Values of elastic constant C11, Young's modulus and effective electron mass across crystals of space group P-3m1

The table below lists the elastic constant C11, Young's modulus and effective electron mass of 15 crystals of space group P-3m1, all calculated with PBEsol in GPAW.

```
crystal	C11 (GPa)	Young's modulus (GPa)	electron mass (mₑ)
Cs2NaI3	15	12.9	0.317
Cs2NaBr3	19	15.7	0.350
K2AgI3	24	13.8	0.284
KTlCl2	26	21.6	0.434
Ba3As2S8	57	45.1	0.340
CaMg2Bi2	73	59.8	0.045
BaCa2F6	104	78.9	0.520
Mg2SnS3	117	101.3	0.375
Mg3P2	118	78.6	0.333
LiGaS2	145	89.5	0.378
Si2Ge	171	141.9	0.273
Mg2GeO4	172	159.2	0.369
BaSnP2O8	182	102.5	0.578
Y2O3	261	142.1	0.774
ScAl2InO6	314	250.6	0.433
```

Of all the entries, ScAl2InO6 has the highest Young's modulus, at 250.6 GPa, and Cs2NaI3 has the lowest, at 12.9 GPa. Crystals with a higher Young's modulus tend to have a higher elastic constant C11 as well, though this is a tendency and not a strict rule. Take Cs2NaBr3 (Young's modulus 15.7 GPa, elastic constant C11 19 GPa) and K2AgI3 (Young's modulus 13.8 GPa, elastic constant C11 24 GPa). The first has the higher Young's modulus, but its elastic constant C11 is lower, which goes against the trend. The mean Young's modulus is 163.6 GPa among the 4 crystals that contain oxygen and 59.9 GPa among the rest.